The table lists 13 point defects in crystals that contain indium with their maximum shift of a host atom, outward shift of the neighbours and defect formation energy. All values were calculated with SevenNet-l3i5 in SevenNet.

```
crystal       crystal structure                                                    defect  max. shift of a host atom (Å)  mean outward shift of neighbours (Å)  defect formation energy (eV)
Y2InN3                   I4/mmm                        Y-on-In antisite, cell of 30 atoms                          0.043                                  0.00                          -4.0
Ga4In2Sb3P3                Pmm2         In-on-Ga antisite (next to 4 P), cell of 24 atoms                          0.130                                  0.12                           0.1
InAg3                     P-3m1              Ag vacancy (next to 12 Ag), cell of 35 atoms                          0.062                                 -0.03                           0.7
AlGaInAs3                  P3m1                       As-on-In antisite, cell of 24 atoms                          0.102                                 -0.08                           0.9
Al2In2Te3Se3                  –  Te-on-In antisite (5-fold site), sheet, cell of 20 atoms                          0.293                                  0.00                           1.1
In6SbAs4P                    Cm         Sb-on-In antisite (site 4 of 4), cell of 36 atoms                          0.139                                  0.01                           1.2
GaInP2                      R3m       P vacancy (next to 1 Ga and 3 In), cell of 27 atoms                          0.470                                 -0.26                           1.5
AlGa4InSb6                 P3m1                Sb vacancy (site 1 of 6), cell of 35 atoms                          0.777                                 -0.23                           1.9
Sc4InN5                    R-3m                 N vacancy (site 2 of 3), cell of 29 atoms                          0.121                                  0.02                           2.0
AlInAs2                      Cm                As vacancy (site 1 of 6), cell of 23 atoms                          1.371                                 -0.27                           3.1
ScGa2InO6                    R3                 O vacancy (site 2 of 2), cell of 39 atoms                          0.613                                 -0.05                           4.2
InGaZnO4                    R3m       O vacancy (next to 1 Ga and 3 Zn), cell of 27 atoms                          0.257                                 -0.11                           4.4
AlGa2In3N6                   Cm                Ga vacancy (site 2 of 2), cell of 35 atoms                          0.339                                  0.26                           7.0
```

A larger maximum shift of a host atom tends to go with a higher defect formation energy. The rule does not hold for every pair. The Te-on-In antisite in Al2In2Te3Se3 and the N vacancy in Sc4InN5 go against this tendency. The Te-on-In antisite in Al2In2Te3Se3 has the larger maximum shift of a host atom of the two (0.293 Å against 0.121 Å). Yet its defect formation energy is lower (1.1 eV against 2.0 eV). The Sb vacancy in AlGa4InSb6 and the O vacancy in InGaZnO4 form one more exception. With 0.777 Å, the Sb vacancy in AlGa4InSb6 has a larger maximum shift of a host atom than the O vacancy in InGaZnO4 with 0.257 Å. Even so, the Sb vacancy in AlGa4InSb6 has a lower defect formation energy, at 1.9 eV against 4.4 eV. The defect formation energy ranges from -4.0 eV for the Y-on-In antisite in Y2InN3 to 7.0 eV for the Ga vacancy in AlGa2In3N6.

Each defect is neutral. Its energy is computed for atoms exchanged with the pure elements.